Crystals that contain tellurium: effective hole mass and effective electron mass

All the values in the table below come from calculations, not measurements: r2SCAN in VASP was used to work out the effective hole mass and effective electron mass of 11 crystals that contain tellurium. Note for beginners: the structures were not relaxed with the same method. That step was done beforehand with PBEsol.

| crystal | structure | hole mass (mₑ) | electron mass (mₑ) |
|---|---|---|---|
| ZnCdTe2 | P-4m2 | 0.22 | 0.107 |
| Na4Ag4Te2SeS | I4mm | 0.29 | 0.129 |
| PbTe | rock salt | 0.10 | 0.145 |
| MgCdTe2 | P-4m2 | 0.34 | 0.157 |
| Zn6Te5Se | P3m1 | 0.29 | 0.167 |
| AlCuTeS | I2_12_12_1 | 0.39 | 0.248 |
| Mg5TeS4 | I-4m2 | 0.63 | 0.313 |
| CaTe | rock salt | 0.34 | 0.349 |
| MnTe | Cmc2_1 | 0.97 | 0.745 |
| Mn2TeSe | C222 | 1.25 | 0.848 |
| Mg2Te3O8 | C2/c | 1.34 | 2.534 |

The effective electron mass ranges from 0.107 mₑ for ZnCdTe2 up to 2.534 mₑ for Mg2Te3O8. In most cases, a crystal whose effective hole mass is larger also has a larger effective electron mass. Not every pair follows this. The effective electron mass of AlCuTeS (0.248 mₑ) is smaller than that of CaTe (0.349 mₑ), even though AlCuTeS has a larger effective hole mass, 0.39 mₑ against 0.34 mₑ. If we pick out the 3 crystals that contain magnesium, their average effective electron mass is 1.001 mₑ. For the others, it is 0.342 mₑ.